The volume per atom and density of crystals that contain sulfur from calculation

The table lists the calculated volume per atom and density of 10 crystals that contain sulfur, obtained with PBE in VASP. The mean atomic mass follows from the formula and is not a calculated result.

```
crystal         structure  volume per atom (Å³)  density (g/cm³)  mean atomic mass (u)
CsHgS              P4/mmm                  47.9            4.223                   122
CdS                P6/mmm                  33.6            3.565                    72
ScInS3               P4mm                  25.7            3.302                    51
Ag2PdS2              Pnnm                  21.0            6.106                    77
Cu3SbS4             I-42m                  20.0            4.569                    55
SiSbS3   cubic perovskite                  19.1            4.267                    49
SiGe2S              P-6m2                  18.8            4.541                    51
HfTi2S4            I4/mmm                  18.0            5.313                    57
PdS                P4_2/m                  17.6            6.536                    69
Mg2OsS6             P-62m                  17.2            4.629                    48
```

In general, the density is lower for crystals whose volume per atom is larger. Ag2PdS2 runs against this tendency: its volume per atom is larger than that of SiGe2S (21.0 Å³ vs. 18.8 Å³), but its density is higher (6.106 g/cm³ vs. 4.541 g/cm³). The higher density of Ag2PdS2 relative to SiGe2S, despite a larger volume per atom, follows from its heavier atoms: the mean atomic mass is 77 u for Ag2PdS2 and 51 u for SiGe2S. In the table, the highest density belongs to PdS (6.536 g/cm³) and the lowest density to ScInS3 (3.302 g/cm³).